## Crystals of space group P-6m2 that contain nitrogen, calculated elastic constant C33, Drude plasma energy, transverse speed of sound and elastic constant C11

The elastic constant C33, Drude plasma energy, transverse speed of sound and elastic constant C11 below were calculated for 14 crystals of space group P-6m2 that contain nitrogen with PBEsol, using the unnamed plane-wave code.

```
crystal,C33 (GPa),Drude plasma energy (eV),transverse speed of sound (km/s),C11 (GPa)
TiTa2CN2,811.0,4.495,3.931,568.0
Nb2VCN2,833.2,3.727,5.080,554.2
Mo2AsN,527.9,5.110,3.865,405.1
TiV2CN2,809.0,3.499,5.840,553.6
TaNb2CN2,823.0,3.995,4.457,587.9
TiNb2CN2,786.4,4.226,4.825,534.4
TaW2N3,747.4,6.076,3.475,673.3
TaVCN,671.0,5.206,3.332,395.8
VWN2,855.0,5.417,4.575,710.3
Ta2MoN3,760.0,4.005,3.935,642.4
NbW2CN2,857.7,4.610,4.331,707.7
HfTiN2,605.9,4.350,3.945,540.6
VW2N3,815.0,5.943,4.052,690.3
W2MoN3,726.2,7.107,3.462,674.9
```

Drude plasma energy ranges from 3.499 eV for TiV2CN2 to 7.107 eV for W2MoN3. The transverse speed of sound is mostly lower where the Drude plasma energy is higher. VWN2 and Ta2MoN3 break the pattern. The Drude plasma energy of VWN2 is higher (5.417 eV against 4.005 eV), but its transverse speed of sound is higher (4.575 km/s against 3.935 km/s). Another exception: VW2N3 has a higher Drude plasma energy than TiTa2CN2 (5.943 eV against 4.495 eV) and still a higher transverse speed of sound (4.052 km/s against 3.931 km/s).